Listed here are 8 crystals that contain niobium with their mean nearest-neighbour distance and formation energy, as calculated with PBEsol in Quantum ESPRESSO.

| crystal | structure | mean nearest-neighbour distance (Å) | formation energy (eV/atom) |
|---|---|---|---|
| Ba3NbGa3Si2O14 | P321 | 1.8569 | -2.6932 |
| TaNbN2 | P-6 | 2.0740 | -1.3654 |
| NbVAg6O8 | C2 | 1.9345 | -1.1358 |
| Nb2CN | Imma | 2.1795 | -0.9452 |
| TaNb3Se8 | P2/m | 2.5472 | -0.6765 |
| ZrNbSi2Ge2 | C2 | 2.6286 | -0.5766 |
| Nb4Sb2O | P-6m2 | 2.3869 | -0.4402 |
| Ta2Nb | CdI2 type | 2.8951 | 0.2944 |

Of the crystals listed, Ta2Nb has the highest formation energy, 0.2944 eV/atom, and Ba3NbGa3Si2O14 the lowest, -2.6932 eV/atom. I see a general tendency for the formation energy to be higher in crystals whose mean nearest-neighbour distance is larger. TaNbN2 has a larger mean nearest-neighbour distance than NbVAg6O8 (2.0740 Å against 1.9345 Å), yet its formation energy is lower: -1.3654 eV/atom against -1.1358 eV/atom. Among the crystals that contain oxygen, 3 in all, the formation energy averages -1.4231 eV/atom. The remaining crystals average -0.6539 eV/atom.